# A table of surface energy and mean nearest-neighbour distance for films with (11-20) faces

Below are the surface energy and mean nearest-neighbour distance of 13 films with (11-20) faces, obtained from PET-MAD-S 1.6 calculations in UPET 0.3.1.

| crystal | crystal structure | film | surface energy (J/m²) | mean nearest-neighbour distance (Å) |
|---|---|---|---|---|
| ZnCdTe2(11-20) | P3m1 | 8.8 Å | 0.2 | 2.6541 |
| GaAlAs2(11-20) | R3m | 10.1 Å | 0.8 | 2.4384 |
| NbP(11-20) | WC type | 6.7 Å | 2.5 | 2.4832 |
| Al2Ga2SbAs3(11-20) | R3m | 6.1 Å | 0.7 | 2.4628 |
| Al3GaO6(11-20) | R-3 | 4.8 Å | 1.4 | 1.7549 |
| MoB2(11-20) | P6/mmm | 4.5 Å | 2.1 | 1.9304 |
| Ti3WC4(11-20) | R-3m | 4.6 Å | 3.8 | 2.0938 |
| CdPbSeS(11-20) | R3m | 6.3 Å | 0.4 | 2.5625 |
| GeSn4C3(11-20) | R3m | 9.4 Å | 1.1 | 2.2128 |
| MgZnSe2(11-20) | P3m1 | 6.2 Å | 0.5 | 2.4350 |
| Pb2TeS(11-20) | R-3m | 8.9 Å | 0.2 | 2.8231 |
| ScAlN2(11-20) | P-6m2 | 7.0 Å | 1.5 | 1.9621 |
| TiW2CN2(11-20) | P-6m2 | 4.3 Å | 3.5 | 2.0557 |

Crystals with a higher surface energy tend to have a smaller mean nearest-neighbour distance. NbP(11-20) is an exception: its surface energy is higher than that of GeSn4C3(11-20) (2.5 J/m² against 1.1 J/m²), yet its mean nearest-neighbour distance is larger (2.4832 Å against 2.2128 Å).